Crystals that contain magnesium and their elastic constant C33 and density

So what's in the table: 7 crystals that contain magnesium, with elastic constant C33 and density for each, worked out using r2SCAN in VASP 6.6.1.

| crystal | C33 (GPa) | density (g/cm³) |
|---|---|---|
| MgHgGe2As4 (I-4) | 81 | 5.6 |
| MgCdO2 (P4/mmm) | 249 | 6.0 |
| MgCdSe2 (P-3m1) | 137 | 5.6 |
| Mg2AlCuTe4 (I-42m) | 64 | 4.4 |
| MgBi2O6 (P-42_1m) | 253 | 7.6 |
| MgSnN2 (R3m) | 246 | 5.0 |
| Mg3Bi2 (P-3m1) | 79 | 5.9 |

The range of density runs from 4.4 g/cm³ for Mg2AlCuTe4 up to 7.6 g/cm³ for MgBi2O6. In most cases, a crystal with a higher density also has a higher elastic constant C33.

It doesn't hold for Mg3Bi2 compared with MgSnN2. Its density is higher (5.9 g/cm³ against 5.0 g/cm³), yet its elastic constant C33, at 79 GPa, is lower than that of MgSnN2, at 246 GPa. If you only looked at density, you'd call MgCdO2 (6.0 g/cm³) and Mg3Bi2 (5.9 g/cm³) alike. Their elastic constant C33 of 249 GPa and 79 GPa says otherwise.